For 12 crystals that contain molybdenum, the volume per atom, density and density of states near the Fermi level given here were calculated with PBEsol, using VASP. Unlike the other columns, the mean atomic mass is obtained from the formula alone and not from the calculations.

```
crystal,structure,volume per atom (Å³),density (g/cm³),mean atomic mass (u),DOS within 0.2 eV of the Fermi level (states/eV per atom)
TiMoSi2,P2_1/m,14.19,5.9,50,0.6
AlW3Mo4,P2,15.38,13.0,120,0.6
MoP2,Cmc2_1,14.38,6.1,53,0.2
TaPt2Mo,Pmm2,15.39,18.0,167,0.5
MoGeSnC,Pmm2,18.86,6.6,75,0.5
Ca2TiMoO6,P4/mmm,11.69,4.5,32,0.2
PdWMoSi3,Amm2,13.94,9.3,78,0.7
MnMoCN,P-6m2,9.13,8.0,44,0.7
VMoH,Cm,10.26,8.0,49,0.4
Sr2TiMoO6,P4/mmm,12.09,5.7,42,0.2
CrMoSi2,P2_1,13.05,6.5,51,0.9
AlNiCuMo,P4mm,12.58,8.1,61,0.5
```

Among the crystals listed, MoGeSnC has the largest volume per atom, at 18.86 Å³, and MnMoCN the smallest, at 9.13 Å³. The volume per atom and the mean atomic mass tend to increase together: where the volume per atom is larger, the mean atomic mass is mostly higher too. An exception is TiMoSi2 compared with AlNiCuMo: its volume per atom is larger, 14.19 Å³ against 12.58 Å³, yet its mean atomic mass, 50 u, is lower than the 61 u of AlNiCuMo. The same departure is seen for MoP2 relative to PdWMoSi3: with 14.38 Å³ against 13.94 Å³, MoP2 has the larger volume per atom, and yet its mean atomic mass (53 u) is lower than that of PdWMoSi3 (78 u).